Computed maximum zone-centre phonon frequency without LO shift, mean nearest-neighbour distance and density of crystals of space group P6_3/mmc that contain indium

The table lists maximum zone-centre phonon frequency without LO shift, mean nearest-neighbour distance and density for 6 crystals of space group P6_3/mmc that contain indium, calculated at the PBEsol level with SIESTA. The mean atomic mass is not a calculated result but follows from the formula.

```
crystal,mean atomic mass (u),"max. phonon at Γ, no LO shift (cm⁻¹)",mean nearest-neighbour distance (Å),density (g/cm³)
In,115,108.1,3.281,7.4
K2InAs,67,138.8,3.236,3.5
SrInBi,137,138.9,3.337,7.1
ScInO3,42,640.0,2.084,5.4
GaInO3,47,661.4,2.003,6.6
InCuO2,53,704.1,1.919,6.3
```

The maximum zone-centre phonon frequency without LO shift ranges from 108.1 cm⁻¹ for In to 704.1 cm⁻¹ for InCuO2. Crystals with a higher maximum zone-centre phonon frequency without LO shift mostly have a smaller mean nearest-neighbour distance, though not without exception. SrInBi and In go against this tendency: SrInBi has the higher maximum zone-centre phonon frequency without LO shift (138.9 cm⁻¹ against 108.1 cm⁻¹), yet its mean nearest-neighbour distance is larger (3.337 Å against 3.281 Å).